This table lists the density of states near the Fermi level and work function of 10 films with (001) faces. We calculate all values with PBE in VASP 6.6.1. All structures use geometries that PBEsol relaxed beforehand.

```
crystal        crystal structure    film  DOS within 0.2 eV of the Fermi level (states/eV per atom)  work function (eV)
NiPdGe(001)               P4/nmm  18.6 Å                                                      0.172               4.296
AlAu2(001)                I4/mmm  13.1 Å                                                      0.274               4.779
Al4Cu(001)                  I4/m   7.9 Å                                                      0.307               4.265
HfTa2Si6(001)               C222  19.9 Å                                                      0.391               4.149
Ti4VCN4(001)                Immm  14.9 Å                                                      0.404               3.303
NbAl12(001)                 Im-3  11.4 Å                                                      0.430               4.116
BaNi2As2(001)               C2/m   7.8 Å                                                      0.592               4.039
AlW2(001)                   Fmmm  19.6 Å                                                      0.716               5.556
CoCu2(001)                I4/mmm  22.0 Å                                                      0.829               4.582
Ni2Mo(001)                  Immm  15.2 Å                                                      0.963               5.108
```

The table's largest work function belongs to AlW2(001) (5.556 eV), its smallest to Ti4VCN4(001) (3.303 eV). The work function and the density of states near the Fermi level show no clear relation in this table.